What follows is a set of 7 crystals that contain selenium, with the band gap and volume per atom of each worked out by calculation with PBE+D3(BJ) in GPAW.

```
crystal      structure  band gap (eV)  volume per atom (Å³)
YGaSe3            P3m1          0.338                26.118
Sc2TeSeS           R3m          0.915                24.392
Sn2SeS3           C2/m          0.992                23.195
MoTeSe           P-3m1          0.331                21.785
MoSnSe3S          P3m1          0.000                21.379
Pt2TeSeS2           Cm          0.000                19.591
TaNbW2Se4S4      P-6m2          0.000                19.210
```

On the whole, crystals with a larger volume per atom also have a larger band gap, though the rule is not strict. One pair that breaks the pattern is YGaSe3 and Sn2SeS3. Although YGaSe3 has a larger volume per atom (26.118 Å³, compared with 23.195 Å³ for Sn2SeS3), its band gap is smaller (0.338 eV, compared with 0.992 eV).